Calculated values of degree of spin polarisation near the Fermi level and density of states near the Fermi level for crystals that contain cobalt

The following table reports calculated degree of spin polarisation near the Fermi level and density of states near the Fermi level for 12 crystals that contain cobalt, obtained with revPBE in VASP. Structural relaxation had been carried out separately with PBE before the properties were computed. The mean atomic mass is determined by the composition and is therefore not an outcome of the calculations.

\begin{tabular}{lrrr}
\hline
crystal & mean atomic mass (u) & degree of spin polarisation (\%) & DOS within 0.2 eV of the Fermi level (states/eV per atom) \\
\hline
Co3Rh (Cu3Au type) & 70 & 57 & 1.3 \\
CoRuB (Fmmm) & 57 & 26 & 0.9 \\
Fe2CoNiB2 (Fmm2) & 42 & 38 & 0.9 \\
MnCoB (Fmmm) & 42 & 3 & 0.8 \\
Co3Rh (Cmmm) & 70 & 60 & 1.3 \\
Fe2CoCu (Pmmm) & 59 & 61 & 0.9 \\
Co3Rh (P-6m2) & 70 & 47 & 1.0 \\
CoNiB (Fmmm) & 43 & 27 & 0.9 \\
MnCoPd2 (Pmmm) & 82 & 65 & 0.8 \\
Al4CoNi2Pt (I4/mmm) & 60 & 20 & 0.5 \\
CoPdB (Fmmm) & 59 & 50 & 0.9 \\
FeCoB (Fmmm) & 42 & 26 & 0.7 \\
\hline
\end{tabular}

In general, the mean atomic mass increases with the degree of spin polarisation near the Fermi level, so that a higher degree of spin polarisation near the Fermi level mostly goes along with a higher mean atomic mass. For Fe2CoNiB2 and Al4CoNi2Pt the trend is reversed: Fe2CoNiB2 has the higher degree of spin polarisation near the Fermi level of the two (38 % against 20 %), while its mean atomic mass is lower (42 u against 60 u). Separating the 6 crystals that contain boron from the rest gives mean values of the degree of spin polarisation near the Fermi level of 28 % and 52 %, respectively.